**Table of point defects in crystals that contain tin with their computed gap between filled and empty levels and maximum atomic spin moment**

For 8 point defects in crystals that contain tin we calculated the gap between filled and empty levels and maximum atomic spin moment with r2SCAN+rVV10 in the unnamed plane-wave code, and the table collects the results. One thing to keep in mind is that the structures were relaxed with r2SCAN before these calculations were done.

| crystal | crystal structure | defect | gap between filled and empty levels (eV) | max. spin moment of an atom (μB) |
|---|---|---|---|---|
| Sr4SnO6 | R-3c | Ga-doped, cell of 44 atoms | 0.02 | 0.1 |
| Rb2SnBr3Cl3 | Fmm2 | Cl interstitial, cell of 37 atoms | 0.61 | 0.5 |
| Nb2FePtSn2 | I-42d | Nb-on-Fe antisite, cell of 24 atoms | 0.00 | 1.3 |
| Si3Ge6SnPb2 | P31m | Pb vacancy, cell of 35 atoms | 0.00 | 0.0 |
| Cu2ZnSnS4 | I-42m | Nb-doped, cell of 32 atoms | 0.00 | 0.6 |
| SiGeSnN4 | P2_1/m | Ga-doped, cell of 28 atoms | 0.00 | 0.2 |
| Cu2ZnSnSe4 | I-4 | 20% Cr | 0.14 | 2.9 |
| SrSnO3 | Imma | Fe-doped, cell of 30 atoms | 0.00 | 3.4 |

If you look for a relation between the maximum atomic spin moment and the gap between filled and empty levels here, you won't find a clear one.